Maximum atomic spin moment, substitution energy and maximum gap near the Fermi level of point defects in crystals that contain oxygen

Each of the 12 point defects in crystals that contain oxygen in the table has its maximum atomic spin moment, substitution energy and maximum gap near the Fermi level listed, as calculated with r2SCAN in VASP 6.6.1.

```
crystal     crystal structure                      defect  max. spin moment of an atom (μB)  substitution energy (eV)  max. gap near the Fermi level (eV)
ZnAl2O4                spinel  Se-doped, cell of 56 atoms                             0.426                     10.87                                 2.7
AlGa2InO6                  R3  Hg-doped, cell of 40 atoms                             0.173                      9.80                                 2.1
Y2O3                     Ia-3  Pb-doped, cell of 40 atoms                             0.241                      7.76                                 3.0
MgTi2O5                  Cmcm  Ag-doped, cell of 48 atoms                             0.482                      7.14                                 1.5
Na2CdSiO4              C222_1  Ga-doped, cell of 32 atoms                             0.157                      6.19                                 2.8
Mg2ZnO3                  P2/m  Au-doped, cell of 48 atoms                             0.483                      5.35                                 1.2
HfGeO4                 I4_1/a   N-doped, cell of 24 atoms                             0.574                      4.82                                 2.6
Zn4SiSnO8               F-43m   N-doped, cell of 56 atoms                             0.396                      4.78                                 1.4
In2Si2O7                Fd-3m  Zn-doped, cell of 44 atoms                             0.094                      1.84                                 2.7
Sr3V2O8                  R-3m  Ti-doped, cell of 26 atoms                             0.239                      1.80                                 3.6
Cd2GeSn2O8               C2/m  Cr-doped, cell of 26 atoms                             2.100                     −0.80                                 0.6
KPd2O3                   R-3m  Ba-doped, cell of 48 atoms                             0.517                     −1.87                                 0.4
```

No crystal here exceeds the maximum gap near the Fermi level of Ti-doped Sr3V2O8, which is 3.6 eV, and none falls below that of Ba-doped KPd2O3, which is 0.4 eV. There is a tendency for the maximum gap near the Fermi level to be smaller in crystals whose maximum atomic spin moment is larger. An exception appears with N-doped HfGeO4 (maximum atomic spin moment 0.574 μB, maximum gap near the Fermi level 2.6 eV) and N-doped Zn4SiSnO8 (maximum atomic spin moment 0.396 μB, maximum gap near the Fermi level 1.4 eV): the crystal with the larger maximum atomic spin moment, N-doped HfGeO4, has the larger maximum gap near the Fermi level. Here the defects carry no charge, and their energies refer to exchange of atoms with the pure elements.